Band gap and density for crystals that contain nitrogen

The following values are calculated, not measured: band gap and density for 15 crystals that contain nitrogen, obtained with r2SCAN in the unnamed plane-wave code.

| crystal | band gap (eV) | density (g/cm³) |
|---|---|---|
| GaAl3N4 (P-4m2) | 3.82 | 4.03 |
| Ga3AlN4 (P-4m2) | 2.71 | 5.45 |
| GaN (P6_3/mmc) | 1.88 | 6.22 |
| BN (NiAs type) | 1.86 | 3.83 |
| GaN (Fmm2) | 1.40 | 4.96 |
| CsVN2 (Fd-3m) | 0.77 | 4.89 |
| Ga4As3N (I-42m) | 0.53 | 5.58 |
| B4As3N (P-43m) | 0.30 | 5.09 |
| AsN (CsCl type) | 0.00 | 6.52 |
| HfN (rock salt) | 0.00 | 13.79 |
| TaN (P6/mmm) | 0.00 | 14.06 |
| TaN (rock salt) | 0.00 | 15.24 |
| Ta3N (P-3m1) | 0.00 | 15.70 |
| Ta2N (P-31m) | 0.00 | 15.67 |
| Ta2N (CdI2 type) | 0.00 | 15.59 |

Crystals with a higher density tend to have a smaller band gap, although the trend is not strict. One departure from the trend: Ga3AlN4 has a higher density than CsVN2 (5.45 g/cm³ versus 4.89 g/cm³), while its band gap is larger (2.71 eV versus 0.77 eV). GaN (P6_3/mmc) and B4As3N form a further exception: GaN (P6_3/mmc) has the higher density (6.22 g/cm³ against 5.09 g/cm³), yet its band gap of 1.88 eV is larger than the 0.30 eV of B4As3N.